A table of mean nearest-neighbour distance and surface energy for films that contain tin

For 11 films that contain tin, the following table gives the mean nearest-neighbour distance and surface energy as calculated with rigid-ion Morse in LAMMPS 22 Jul 2025.

```
crystal         crystal structure    film  mean nearest-neighbour distance (Å)  surface energy (J/m²)
ZrSnO4(001)              I4_1/amd   5.2 Å                                1.946                  3.151
GeSnO4(001)                  P2/c   7.6 Å                                1.858                  1.991
ZnSnO3(11-20)                 R3c   8.0 Å                                1.977                  1.962
TiSnO4(100)                  Cmmm  10.0 Å                                1.936                  1.897
SnO2(100)                I4_1/amd   8.0 Å                                1.974                  1.798
Sr2ZrSnO6(100)               I4/m  11.6 Å                                2.132                  1.765
SrSnO3(001)                  Pnma   8.7 Å                                2.098                  1.704
SnSiO4(100)               P-42_1m   6.8 Å                                1.699                  1.558
Ca2SnO4(010)                 Pbam   9.7 Å                                2.111                  1.493
Zr2SiSnO8(100)              I-4m2  10.2 Å                                1.813                  1.288
MgSnO3(0001)                  R-3  18.6 Å                                2.012                  0.982
```

Knowing the surface energy of a crystal here tells you little about its mean nearest-neighbour distance. The mean nearest-neighbour distance ranges from 1.699 Å for SnSiO4(100) up to 2.132 Å for Sr2ZrSnO6(100).